### Band gaps for a set of crystals that contain yttrium

The table below gives the band gaps of 10 crystals that contain yttrium, calculated with LDA in GPAW. The structures were not relaxed in these calculations but had been relaxed with r2SCAN before. The column for mean atomic mass requires no calculation, since it follows from the formula.

<table>
<tr><th>crystal</th><th>band gap (eV)</th><th>mean atomic mass (u)</th></tr>
<tr><td>YSc2InN4 (Pmm2)</td><td>0.7</td><td>43.71</td></tr>
<tr><td>YAgSi (P-62m)</td><td>0.0</td><td>74.95</td></tr>
<tr><td>YGaN2 (C2/m)</td><td>1.4</td><td>46.66</td></tr>
<tr><td>YScN2 (R-3m)</td><td>0.0</td><td>40.47</td></tr>
<tr><td>YNiC2 (Amm2)</td><td>0.0</td><td>42.91</td></tr>
<tr><td>Y2O3 (P-3m1)</td><td>4.1</td><td>45.16</td></tr>
<tr><td>Y2Ga8Co (P4/mmm)</td><td>0.0</td><td>72.23</td></tr>
<tr><td>LuYTaNbO8 (P2)</td><td>3.5</td><td>55.48</td></tr>
<tr><td>YVNi2Sn2 (R3m)</td><td>0.4</td><td>82.44</td></tr>
<tr><td>Y5Si3 (P6_3/mcm)</td><td>0.0</td><td>66.10</td></tr>
</table>

As far as this table shows, the band gap gives no clear indication of the mean atomic mass. The band gaps given here come from LDA, which usually yields values smaller than measured ones.